The table lists the formation energy and Poisson's ratio of 14 crystals that contain lead, calculated with PET-MAD-S 1.6 in UPET 0.3.1.

| crystal | formation energy (eV/atom) | Poisson's ratio |
|---|---|---|
| Pb2NCl (R-3m) | -0.221 | 0.3836 |
| CaPb2 (Pnma) | -0.433 | 0.3811 |
| BaCa7Pb16 (Pm) | -0.446 | 0.3790 |
| Al3Pd4Pb (R3) | -0.658 | 0.3368 |
| Nb6SnPb (Pm-3) | -0.101 | 0.3175 |
| Zr2Pb2N3F3 (Pmmm) | -1.742 | 0.3136 |
| Ge4Sn2Pb3C (R3m) | 0.445 | 0.3117 |
| ZnCdSnPbAs4 (I-4) | -0.149 | 0.2990 |
| Pb2SeS (Fd-3m) | -0.693 | 0.2950 |
| GePb2C (Cm) | 0.899 | 0.2941 |
| Pb2SeS (P4/mmm) | -0.685 | 0.2934 |
| GePb3Se4 (Pm-3m) | -0.502 | 0.2875 |
| Si5Ge6Pb (P3m1) | 0.114 | 0.2659 |
| Si5Ge3PbC3 (Cm) | 0.365 | 0.2542 |

Of all crystals listed, GePb2C has the highest formation energy (0.899 eV/atom), while Zr2Pb2N3F3 has the lowest formation energy (-1.742 eV/atom). We find no clear link between the formation energy and the Poisson's ratio in this set. The mean formation energy is 0.570 eV/atom among the 3 crystals that contain carbon and -0.501 eV/atom among the others.